We calculated the band gap and effective electron mass of 9 crystals that contain oxygen with PBEsol, using ABINIT, and collected the results in the table below.

| crystal | structure | band gap (eV) | electron mass (mₑ) |
|---|---|---|---|
| P2Te2O9 | Cc | 3.61 | 2.31 |
| Rb2KNbO8 | I-42m | 2.84 | 2.28 |
| LiSn2BiO6 | R3 | 1.98 | 0.97 |
| LaLuO3 | Imma | 3.56 | 0.78 |
| LaYSi2O7 | C2 | 4.77 | 0.57 |
| AlGaCu2O4 | Pnnm | 1.47 | 0.56 |
| Si2GeSnO8 | P-4m2 | 3.37 | 0.55 |
| SrCaHfGeO6 | F-43m | 4.60 | 0.38 |
| Na2O | antifluorite | 1.97 | 0.32 |

Among these crystals, the effective electron mass was largest for P2Te2O9, with 2.31 mₑ, and smallest for Na2O, with 0.32 mₑ. The values gave no indication of a clear link between the effective electron mass and the band gap. The band gap of LaYSi2O7 (4.77 eV) and that of AlGaCu2O4 (1.47 eV) differed clearly, although their effective electron mass was nearly the same, at 0.57 mₑ and 0.56 mₑ.